The table lists the band gaps of 15 crystals of space group P6_3/mmc, calculated with G0W0@PBEsol in VASP. The crystal structures were relaxed beforehand with PBE. The mean atomic mass is not a calculated result. It follows from the formula.

```
crystal  mean atomic mass (u)  band gap (eV)
Li3P                    12.95            1.5
Li3As                   23.94            1.3
NaBeAs                  35.64            2.0
Li3Sb                   35.65            1.1
YScO3                   36.37            5.4
AlInO3                  37.96            3.8
NaMgAs                  40.74            1.1
ScInO3                  41.55            3.4
NaNbS2                  45.00            1.0
GaInO3                  46.51            2.5
GaAgO2                  52.40            1.6
InCuO2                  52.59            1.3
Li3Bi                   57.45            0.9
ScTlS2                  78.36            1.5
Cs2Se                  114.93            3.2
```

Of all entries, YScO3 reaches the largest band gap with 5.4 eV, while Li3Bi stays at 0.9 eV, the smallest value listed. The band gap varies without a clear pattern when the crystals are ordered by mean atomic mass. The band gap decreases step by step down the group: Li3P 1.5 eV, Li3As 1.3 eV, Li3Sb 1.1 eV, Li3Bi 0.9 eV. NaMgAs and ScInO3 have nearly the same mean atomic mass (40.74 u and 41.55 u) but clearly different band gaps (1.1 eV and 3.4 eV). The 3 crystals that contain scandium have a mean band gap of 3.4 eV, the others one of 1.8 eV.